### Table of minimum direct gap, electron affinity and ionisation energy: films that contain oxygen

The following table holds 7 films that contain oxygen together with their minimum direct gap, electron affinity and ionisation energy, all calculated by me with optB88-vdW in SIESTA. The geometries come from a prior relaxation with r2SCAN.

| crystal | crystal structure | film | minimum direct gap (eV) | electron affinity (eV) | ionisation energy (eV) |
|---|---|---|---|---|---|
| YClO(100) | P4/nmm | 7.7 Å | 4.649 | 2.3 | 6.79 |
| TaInO4(001) | P2/c | 10.4 Å | 2.664 | 4.1 | 6.76 |
| Sr2TiSnO6(100) | P4/mbm | 8.5 Å | 2.216 | 3.9 | 6.12 |
| TaNO(001) | C2/m | 6.4 Å | 1.986 | 4.2 | 6.10 |
| LaZnSbO(100) | P4/nmm | 8.4 Å | 0.605 | 2.3 | 2.94 |
| MgHf2O5(001) | Cmcm | 10.4 Å | 4.038 | 1.7 | 5.50 |
| Y2O3(0001) | P-3m1 | 11.6 Å | 4.329 | 2.2 | 6.45 |

In most cases, the crystal with the higher ionisation energy also has the larger minimum direct gap. I note an exception in Sr2TiSnO6(100) and MgHf2O5(001): Sr2TiSnO6(100) has the higher ionisation energy (6.12 eV, against 5.50 eV for MgHf2O5(001)), while its minimum direct gap of 2.216 eV is smaller than the 4.038 eV of MgHf2O5(001). The ionisation energy ranges from 2.94 eV for LaZnSbO(100) up to 6.79 eV for YClO(100). For YClO(100) the ionisation energy is 6.79 eV, for TaInO4(001) it is 6.76 eV, nearly the same value. The minimum direct gap, in contrast, is 4.649 eV for YClO(100) and 2.664 eV for TaInO4(001).